### Point defects in crystals that contain molybdenum: maximum shift of a host atom and outward shift of the neighbours

This table gives the maximum shift of a host atom and outward shift of the neighbours of 18 point defects in crystals that contain molybdenum. The values come from PBE+D3(BJ) calculations run in VASP 6.6.1.

```
crystal,crystal structure,defect,max. shift of a host atom (Å),mean outward shift of neighbours (Å)
Mo2SeS3,P3m1,"S vacancy (site 1 of 3), cell of 23 atoms",0.038,0.0
TiMoSe2S2,P-6m2,"S-on-Mo antisite, cell of 24 atoms",0.112,0.1
NbMoSe3S,P3m1,"Se-on-S antisite, cell of 24 atoms",0.066,0.1
NbMoSe4,P-6m2,"Mo-on-Nb antisite, cell of 24 atoms",0.066,0.0
WMoSe4,P-3m1,"Se-on-W antisite, cell of 36 atoms",0.176,0.1
VWMo2S8,Pmm2,"V-on-Mo antisite (site 2 of 2), cell of 24 atoms",0.052,-0.1
W3MoS8,P-6m2,"W vacancy (site 2 of 2), cell of 47 atoms",0.077,0.0
TaMoSe2S2,P-6m2,"S-on-Se antisite, cell of 24 atoms",0.024,0.0
WMoSe2S2,P-6m2,"Se-on-Mo antisite, cell of 24 atoms",0.458,0.2
WMo3S8,Pmm2,"S vacancy (site 2 of 4), cell of 23 atoms",0.041,0.0
ZrMoS4,P-6m2,"Zr-on-Mo antisite, cell of 24 atoms",0.095,0.1
W3MoSe2S6,P3m1,"W vacancy (site 2 of 3), cell of 35 atoms",0.126,0.0
Mo4Te3SeS4,Pm,"Te vacancy (site 3 of 3), cell of 23 atoms",0.069,-0.1
HfMoS4,P-6m2,"S vacancy (next to 3 Hf), cell of 23 atoms",0.422,0.2
MoS2,P6_3/mmc,"Mo vacancy, cell of 23 atoms",0.029,0.0
Mo2Se3S,P3m1,"S-on-Mo antisite (next to 3 S and 3 Se), −1% biaxial strain in the (0001) plane, cell of 24 atoms",0.126,0.1
WMoTe2S2,P-6m2,"S-on-W antisite, cell of 24 atoms",0.082,0.1
WMoTeS3,P3m1,"S-on-Mo antisite (site 1 of 2), cell of 36 atoms",0.224,0.1
```

Among these crystals, the maximum shift of a host atom is largest for the Se-on-Mo antisite in WMoSe2S2 (0.458 Å). It is smallest for the S-on-Se antisite in TaMoSe2S2 (0.024 Å). As a rule, a larger outward shift of the neighbours comes with a larger maximum shift of a host atom. The trend is clear but not strict. The Se-on-S antisite in NbMoSe3S and the W vacancy in W3MoSe2S6 form an exception. The outward shift of the neighbours of the Se-on-S antisite in NbMoSe3S is 0.1 Å, against 0.0 Å for the W vacancy in W3MoSe2S6. The maximum shift of a host atom of the Se-on-S antisite in NbMoSe3S is 0.066 Å, which is smaller than the 0.126 Å of the W vacancy in W3MoSe2S6.